This table holds the transverse speed of sound and volume per atom that I calculated for 10 crystals of space group Cmcm that contain oxygen. The calculations were done with PBEsol in the unnamed plane-wave code.

```
crystal   transverse speed of sound (km/s)  volume per atom (Å³)
SrBiBrO2                              1.82                  20.6
Li2CrO4                               3.04                  10.6
WO3                                   3.19                  13.9
BaInIO2                               1.76                  25.2
K2CrO4                                2.23                  17.7
Al2SnO5                               4.13                  11.0
SrBiIO2                               1.85                  22.5
MnSeO4                                2.68                  13.0
MoO3                                  3.51                  14.1
SrBiClO2                              1.63                  19.5
```

I find the highest transverse speed of sound for Al2SnO5 (4.13 km/s) and the lowest for SrBiClO2 (1.63 km/s). Sorting by volume per atom shows a tendency: the crystals with a larger volume per atom mostly have a lower transverse speed of sound.

SrBiIO2 and SrBiClO2 are an exception. SrBiIO2 has the larger volume per atom (22.5 Å³ against 19.5 Å³). Yet its transverse speed of sound is higher, at 1.85 km/s against 1.63 km/s. The series SrBiClO2 1.63 km/s, SrBiBrO2 1.82 km/s, SrBiIO2 1.85 km/s shows the transverse speed of sound rising at each step down the group. The mean transverse speed of sound is 1.77 km/s for the 3 crystals that contain strontium and 2.93 km/s for those that do not.